Using VASP 6.6.1 with PBEsol, we calculated the maximum shift of a host atom, maximum gap near the Fermi level and defect formation energy of 9 point defects in crystals that contain antimony. The results are tabulated here.

| crystal | crystal structure | defect | max. shift of a host atom (Å) | max. gap near the Fermi level (eV) | defect formation energy (eV) |
|---|---|---|---|---|---|
| Al6SbAs2P3 | C2 | P-on-As antisite, cell of 36 atoms | 0.07 | 0.9 | -0.3 |
| BiSbTeSe2 | – | Se vacancy (next to 1 Bi and 2 Sb), sheet, cell of 19 atoms | 0.14 | 0.5 | 1.4 |
| Li3Sb | P6_3/mmc | Li vacancy (9-fold site), +2.4% biaxial strain in the (0001) plane, cell of 23 atoms | 0.15 | 0.4 | 0.9 |
| Al5SbAs3P | Cm | Al interstitial, cell of 31 atoms | 0.20 | 0.3 | 2.6 |
| BiSbTe2Se | – | Se vacancy (next to 2 Bi and 4 Sb), sheet, cell of 19 atoms | 0.20 | 0.4 | 1.9 |
| Ag3SbS3 | R3c | Ag-on-Sb antisite, cell of 28 atoms | 0.29 | 0.8 | 1.7 |
| GeSb2Te4 | – | Ge vacancy, sheet, cell of 27 atoms | 0.30 | 0.3 | 1.5 |
| Al4InSb5 | R3m | Al vacancy (site 1 of 4), cell of 29 atoms | 0.36 | 0.6 | 2.3 |
| AlSb | Cmc2_1 | Sb interstitial, +0.5% biaxial strain in the (11-20) plane, cell of 33 atoms | 1.61 | 0.3 | 2.6 |

Where the maximum shift of a host atom is larger, the defect formation energy is usually higher too. This does not hold for the Ge vacancy in GeSb2Te4 and the Al interstitial in Al5SbAs3P: the Ge vacancy in GeSb2Te4 has the larger maximum shift of a host atom (0.30 Å against 0.20 Å), but its defect formation energy is lower (1.5 eV against 2.6 eV).

Defect energies are for neutral defects, with atoms exchanged with the pure elements.